Crystals that contain iron: density, mean nearest-neighbour distance and maximum atomic spin moment

The table gives density, mean nearest-neighbour distance and maximum atomic spin moment of 7 crystals that contain iron. These are calculated values, obtained with r2SCAN in VASP 6.6.1.

```
crystal,structure,density (g/cm³),mean nearest-neighbour distance (Å),max. spin moment of an atom (μB)
MnFeNi4Pt2,Pmmm,12.29,2.58,3.835
Fe4Ni4Ir,I4/mmm,10.23,2.49,3.029
Fe2CoGe,F-43m,8.76,2.47,2.812
Ta2FeO6,P4_2/mnm,8.19,1.99,3.666
MnFe2Ni,P4mm,7.76,2.48,3.508
YFe3,R-3m,6.76,2.60,2.634
NaSc2FeO6,R-3,3.85,1.94,2.572
```

The maximum atomic spin moment ranges from 2.572 μB for NaSc2FeO6 to 3.835 μB for MnFeNi4Pt2. In most cases, a larger maximum atomic spin moment goes with a higher density. Ta2FeO6 and Fe4Ni4Ir go against this. Ta2FeO6 has the larger maximum atomic spin moment (3.666 μB against 3.029 μB), yet its density is lower: 8.19 g/cm³ against 10.23 g/cm³. The same kind of exception occurs for MnFe2Ni and Fe2CoGe. MnFe2Ni has the larger maximum atomic spin moment, 3.508 μB compared with 2.812 μB. Its density, however, is lower, 7.76 g/cm³ compared with 8.76 g/cm³.